The table lists the formation energy and electron–phonon coupling constant of 16 crystals of space group Fm-3m, calculated with r2SCAN in the unnamed code.

| crystal | formation energy (eV/atom) | electron–phonon coupling λ |
|---|---|---|
| Al7Cu | -0.02 | 0.393 |
| AlPd7 | -0.32 | 0.330 |
| TiRh7 | -0.36 | 0.381 |
| InAg7 | -0.03 | 0.201 |
| Pt7Sn | -0.19 | 0.408 |
| Cu7Au | 0.00 | 0.151 |
| Y6Al2C | -0.42 | 0.460 |
| Cu7Si | -0.04 | 0.204 |
| InCu7 | 0.04 | 0.206 |
| CuAu7 | 0.00 | 0.262 |
| AlCu7 | -0.09 | 0.181 |
| InPd7 | -0.25 | 0.283 |
| Cu7Ge | 0.01 | 0.208 |
| TiIr7 | -0.41 | 0.407 |
| AlRh7 | -0.28 | 0.380 |
| Ni6Cu2C | 0.04 | 0.048 |

The largest electron–phonon coupling constant in the table is found for Y6Al2C (0.460), the smallest for Ni6Cu2C (0.048). Crystals with a larger electron–phonon coupling constant tend to have a lower formation energy.

One deviation is found for CuAu7 and AlCu7. The electron–phonon coupling constant is 0.262 for CuAu7 and 0.181 for AlCu7, while the formation energy is 0.00 eV/atom and -0.09 eV/atom, so the formation energy of CuAu7 is higher despite its larger electron–phonon coupling constant. Another exception is given by Al7Cu and InPd7. Although the electron–phonon coupling constant of Al7Cu is larger than that of InPd7 (0.393 against 0.283), the formation energy of Al7Cu is higher (-0.02 eV/atom against -0.25 eV/atom). Of the crystals listed, 8 contain copper. Their mean electron–phonon coupling constant is 0.207, against 0.356 for the remaining entries. Although the electron–phonon coupling constant is almost equal for Pt7Sn and TiIr7, at 0.408 and 0.407, the formation energy differs markedly: -0.19 eV/atom for Pt7Sn against -0.41 eV/atom for TiIr7.